**Crystals that contain zirconium: computed elastic constant C33 and Fermi velocity**

The elastic constant C33 and Fermi velocity of 13 crystals that contain zirconium, calculated at the r2SCAN level with VASP 6.6.1, are listed in the table.

| crystal | structure | C33 (GPa) | mean Fermi velocity (×10⁵ m/s) |
|---|---|---|---|
| ZrTaCN | P4/mmm | 575.05 | 9.138 |
| ZrHfCN | P4/mmm | 556.84 | 9.085 |
| Zr2CO | P4/mmm | 523.93 | 7.619 |
| Zr2CN | P4/mmm | 523.38 | 8.564 |
| ZrMoCN | P4/mmm | 519.99 | 5.993 |
| ZrCrN2 | P4/mmm | 484.30 | 5.914 |
| Zr2BC | P4/mmm | 400.04 | 7.032 |
| Zr2PC | P4/mmm | 398.55 | 7.494 |
| ZrTaSi2 | P4/mmm | 337.56 | 5.006 |
| ZrSiCN | P4/mmm | 318.75 | 11.135 |
| ZrAlC2 | P4/mmm | 314.92 | 4.675 |
| ZrSe | NiAs type | 249.35 | 3.850 |
| ZrAl | P4/mmm | 154.94 | 5.270 |

Among the crystals listed, ZrTaCN exhibits the highest elastic constant C33, at 575.05 GPa, while ZrAl exhibits the lowest, at 154.94 GPa. As a general tendency, crystals whose elastic constant C33 is higher also have a higher Fermi velocity. One counterexample is found in ZrMoCN, whose elastic constant C33 is higher than that of ZrSiCN (519.99 GPa against 318.75 GPa) while its Fermi velocity is lower (5.993 ×10⁵ m/s against 11.135 ×10⁵ m/s).